Point defects in crystals that contain tin: distance to the site's neighbours and change in volume per atom

For 18 point defects in crystals that contain tin, the distance to the site's neighbours and change in volume per atom were calculated in VASP 6.6.1 at the r2SCAN+D3(BJ) level and are listed in the table.

| crystal | crystal structure | defect | mean distance to neighbours (Å) | change in volume (%) |
|---|---|---|---|---|
| ZrSnSeS3 | P3m1 | Br-doped, cell of 24 atoms | 2.7949 | -0.435 |
| Hf2Sn2Se5S3 | Pm | Te-doped, cell of 24 atoms | 2.8855 | 2.041 |
| ZrSn2SeS5 | P3m1 | Bi-doped, cell of 36 atoms | 3.0220 | 0.956 |
| SnC | P3m1 | Sb-doped, cell of 30 atoms | 2.1576 | 0.617 |
| PtSnS4 | P-3m1 | Sb-doped, cell of 24 atoms | 2.6163 | -0.571 |
| TiSnSeS3 | P3m1 | In-doped, cell of 36 atoms | 2.6927 | 1.517 |
| MoSnS4 | P-6m2 | Bi-doped, cell of 24 atoms | 2.6493 | 1.351 |
| HfSnS4 | P-3m1 | Nb-doped, cell of 24 atoms | 2.5044 | -1.624 |
| Ge3Sn2 | Cm | 25% In | 2.7758 | -0.887 |
| HfSnSe4 | P-3m1 | As-doped, cell of 24 atoms | 2.7183 | -0.061 |
| ZrSnSe2S2 | P3m1 | 25% Cl | 2.6756 | -0.460 |
| PtSn2S6 | C2/m | Cl-doped, cell of 27 atoms | 2.7099 | 0.927 |
| SnS2 | CdI2 type | Ca-doped, cell of 27 atoms | 2.7395 | -1.741 |
| HfSn2SeS5 | P3m1 | Cl-doped, cell of 36 atoms | 2.7371 | -0.033 |
| TiSn2Se6 | P-3m1 | 25% In | 2.7221 | -0.945 |
| Sn4TeS7 | P3m1 | 6.25% Al | 2.4751 | -2.393 |
| TiSnTe2S2 | P3m1 | Cl-doped, cell of 24 atoms | 2.8206 | 0.131 |
| Ge6SnC | P3m1 | In-doped, cell of 32 atoms | 2.3600 | -0.139 |

At the two ends of the change in volume per atom range are Te-doped Hf2Sn2Se5S3, with 2.041 %, and Sn4TeS7 with 6.25% Al, with -2.393 %. The change in volume per atom varies without a clear pattern when the crystals are ordered by distance to the site's neighbours.